Below are PBE values of density, Fermi velocity, density of states near the Fermi level and lattice parameter a for 12 crystals with the fluorite structure, all calculated with VASP 6.6.1.

| crystal | density (g/cm³) | mean Fermi velocity (×10⁵ m/s) | DOS within 0.2 eV of the Fermi level (states/eV per atom) | a (Å) |
|---|---|---|---|---|
| CrSi2 | 3.94 | 4.8 | 0.67 | 5.67 |
| CuMo2 | 8.66 | 4.6 | 0.90 | 5.81 |
| TaAl2 | 6.35 | 3.6 | 1.07 | 6.26 |
| PdO2 | 7.33 | 3.9 | 0.62 | 5.01 |
| FeCu2 | 6.93 | 3.4 | 0.85 | 5.60 |
| MnO2 | 5.30 | 3.3 | 0.32 | 4.78 |
| CoMo2 | 8.83 | 3.2 | 1.40 | 5.74 |
| CoW2 | 14.81 | 3.5 | 1.49 | 5.76 |
| BaO2 | 4.68 | 1.1 | 3.14 | 6.22 |
| RhMo2 | 9.14 | 3.6 | 1.19 | 5.98 |
| FeSi2 | 4.76 | 4.2 | 0.84 | 5.39 |
| IrMo2 | 11.66 | 3.6 | 1.02 | 6.03 |

- Values of lattice parameter a range from 4.78 Å for MnO2 to 6.26 Å for TaAl2.
- Across the table, a higher density of states near the Fermi level and a larger lattice parameter a generally occur together.
- Exceptions exist. One is CoMo2, whose density of states near the Fermi level of 1.40 states/eV per atom is higher than the 1.02 states/eV per atom of IrMo2, while its lattice parameter a of 5.74 Å is smaller than the 6.03 Å of IrMo2.
- The mean lattice parameter a is 5.34 Å among the 3 crystals that contain oxygen and 5.80 Å among the rest.